Below, the band gaps are listed for 9 crystals that contain zinc. These values were obtained from calculations with r2SCAN in VASP. Before these calculations, the structures were relaxed with PBEsol. The mean atomic mass is not a result of the calculations but follows directly from the formula.

| crystal | mean atomic mass (u) | band gap (eV) |
|---|---|---|
| Zn3CdTe3Se (Pmm2) | 96.3 | 1.54 |
| ZnTl3Cl5 (I4/mcm) | 95.1 | 3.58 |
| MgZn2Cd3S6 (C2) | 57.1 | 2.22 |
| Mg2ZnPd (P4/mmm) | 55.1 | 0.00 |
| ZnIn2O4 (I4/mmm) | 51.3 | 0.00 |
| La2TiZnO6 (Fm-3m) | 48.7 | 2.84 |
| ZnAl (Cmmm) | 46.2 | 0.00 |
| Mg2ZnCuO4 (P-6m2) | 30.2 | 0.00 |
| ZnBe3O4 (Amm2) | 19.6 | 4.23 |

No clear tendency is found when the mean atomic mass is compared with the band gap in this set.